# Calculated maximum shift of a host atom, outward shift of the neighbours and maximum gap near the Fermi level of point defects in crystals that contain indium

For 18 point defects in crystals that contain indium, the maximum shift of a host atom, outward shift of the neighbours and maximum gap near the Fermi level were calculated with r2SCAN. The calculations were run in VASP 6.6.1, and the results are collected in the table.

```
crystal      crystal structure                                                             defect  max. shift of a host atom (Å)  mean outward shift of neighbours (Å)  max. gap near the Fermi level (eV)
InBi2SbTe6                   –  Te vacancy (next to 4 Bi, 1 In and 1 Sb), sheet, cell of 19 atoms                           0.34                                  -0.1                                0.25
InBSbP                     R3m                                        B vacancy, cell of 27 atoms                           0.47                                  -0.5                                0.42
Ga3In3AsP5                P3m1                          P vacancy (site 4 of 5), cell of 35 atoms                           0.37                                  -0.2                                0.47
AlGaIn2Sb4               P-4m2                                In-on-Ga antisite, cell of 32 atoms                           0.13                                   0.1                                0.51
Al2In3As2P3                 Cm                   P-on-In antisite (site 2 of 3), cell of 30 atoms                           0.14                                  -0.1                                0.59
InAgSe2                  I-42d                                       Ag vacancy, cell of 31 atoms                           0.20                                  -0.2                                0.63
Sc4InN5                   R-3m                          N vacancy (site 1 of 3), cell of 29 atoms                           0.10                                   0.1                                0.64
AlIn2As2P                 Imm2                                        P vacancy, cell of 29 atoms                           0.49                                   0.0                                0.71
Al3InSb2AsP               Pmm2                                Al-on-In antisite, cell of 32 atoms                           0.14                                  -0.1                                0.89
Al2GaIn3N6                  Cm                  Ga-on-Al antisite (site 2 of 2), cell of 24 atoms                           0.05                                   0.1                                1.21
AlGaIn2P4                  R3m                                Ga-on-Al antisite, cell of 32 atoms                           0.01                                   0.0                                1.24
AlInAsP                   P3m1                  Al-on-In antisite (site 3 of 3), cell of 36 atoms                           0.17                                  -0.1                                1.46
Ga3InAsP3                   Cm                         Ga vacancy (site 3 of 3), cell of 31 atoms                           0.18                                  -0.1                                1.49
In2O3                     Ia-3                         In vacancy (site 1 of 2), cell of 39 atoms                           0.19                                   0.2                                1.50
Al2InN3                   P3m1                          N vacancy (site 1 of 6), cell of 35 atoms                           0.55                                   0.0                                1.62
GaInO3                     R3c                                       Ga vacancy, cell of 39 atoms                           0.30                                   0.2                                1.82
ScInN2                    P2/m                         In vacancy (site 2 of 2), cell of 23 atoms                           0.12                                   0.1                                2.05
YInO3                      R32                                       In vacancy, cell of 29 atoms                           0.41                                   0.3                                2.60
```

When the outward shift of the neighbours and the maximum shift of a host atom are compared across the table, no consistent relation is found.